Calculated data: mean nearest-neighbour distance and formation energy of 10 crystals of space group Pmn2_1. Method: r2SCAN. Program: unnamed code.

```
crystal	mean nearest-neighbour distance (Å)	formation energy (eV/atom)
VSnO4	1.9256	-2.121
TiWO4	1.9374	-2.636
ScTaO4	1.9089	-3.340
NiRuSi2	2.3327	-0.597
CuSnSb	2.5926	0.085
W3MoN4	2.1690	-0.231
V2CoRhGe2	2.4087	-0.316
Ti2NiIrGe2	2.4838	-0.728
Ni4SiGe	2.3213	-0.387
SiGe3	2.4017	0.023
```

For formation energy, the top value is 0.085 eV/atom, for CuSnSb. The bottom value is -3.340 eV/atom, for ScTaO4. The mean nearest-neighbour distance follows the formation energy in most cases. A higher formation energy tends to mean a larger mean nearest-neighbour distance. W3MoN4 goes against this: its formation energy is higher than that of Ti2NiIrGe2 (-0.231 eV/atom against -0.728 eV/atom), yet its mean nearest-neighbour distance is smaller (2.1690 Å against 2.4838 Å). Crystals that contain oxygen number 3. On average their formation energy is -2.699 eV/atom. For the remaining crystals it is -0.307 eV/atom.